Distance to the site's neighbours and density of states near the Fermi level across point defects in crystals that contain hafnium

Values for distance to the site's neighbours and density of states near the Fermi level of 12 point defects in crystals that contain hafnium come from r2SCAN calculations run in the unnamed plane-wave code.

| crystal | crystal structure | defect | mean distance to neighbours (Å) | DOS within 0.4 eV of the Fermi level (states/eV per atom) |
|---|---|---|---|---|
| Hf3Si2 | P4/mbm | 4.17% Nb | 2.7340 | 0.60 |
| HfNi2Si2 | I4/mmm | In-doped, cell of 25 atoms | 2.4625 | 0.55 |
| ZrHfMo4 | F-43m | 25% W | 2.6870 | 0.51 |
| Hf2Ti3N5 | I4/mmm | S-doped, cell of 50 atoms | 2.4059 | 0.38 |
| HfTi3CN3 | R3m | Bi-doped, cell of 32 atoms | 2.3470 | 0.35 |
| HfSi | Pnma | 25% Nb | 2.7012 | 0.34 |
| Zr4HfTiN6 | Cm | 8.33% Se | 2.5067 | 0.32 |
| Zr4HfC2N3 | R3m | Cl-doped, cell of 30 atoms | 2.5980 | 0.27 |
| HfN | rock salt | Au-doped, cell of 54 atoms | 2.4474 | 0.26 |
| Hf4InN3 | P6_3/mmc | C-doped, cell of 48 atoms | 2.2389 | 0.22 |
| Hf2CN | C2/m | B-doped, cell of 32 atoms | 2.3060 | 0.21 |
| Hf5NbC6 | P-3m1 | W-doped, cell of 48 atoms | 2.2364 | 0.19 |

The density of states near the Fermi level ranges from 0.19 states/eV per atom for W-doped Hf5NbC6 to 0.60 states/eV per atom for Hf3Si2 with 4.17% Nb. A larger distance to the site's neighbours usually goes with a higher density of states near the Fermi level. HfSi with 25% Nb breaks the pattern relative to In-doped HfNi2Si2, with a larger distance to the site's neighbours (2.7012 Å vs 2.4625 Å) but a lower density of states near the Fermi level (0.34 states/eV per atom vs 0.55 states/eV per atom). For the 3 entries that contain silicon, the density of states near the Fermi level averages 0.50 states/eV per atom. The remaining ones average 0.30 states/eV per atom. Similar distance to the site's neighbours does not mean similar density of states near the Fermi level: In-doped HfNi2Si2 and Au-doped HfN have 2.4625 Å and 2.4474 Å, but 0.55 states/eV per atom and 0.26 states/eV per atom.